### Table of surface energy and band gap: films that contain calcium

We calculated surface energy and band gap for 8 films that contain calcium with r2SCAN, running VASP. The values follow.

| crystal | crystal structure | film | surface energy (J/m²) | band gap (eV) |
|---|---|---|---|---|
| CaSi2(11-20) | R-3m | 3.9 Å | 0.9 | 0.00 |
| CaLiN(010) | Pnma | 3.6 Å | 0.9 | 0.40 |
| Ca2BrN(11-20) | R-3m | 3.7 Å | 0.7 | 1.41 |
| CaAg(001) | Cmcm | 13.7 Å | 0.7 | 0.00 |
| CaN2(100) | I4/mmm | 5.3 Å | 0.7 | 0.00 |
| SrCaPCl(110) | P4/mmm | 9.1 Å | 0.3 | 1.16 |
| CaLaAlO4(100) | I4mm | 9.3 Å | 1.5 | 3.17 |
| CaPdBN(100) | P4/nmm | 5.6 Å | 1.4 | 0.00 |

Band gap and surface energy show no clear relation in this table.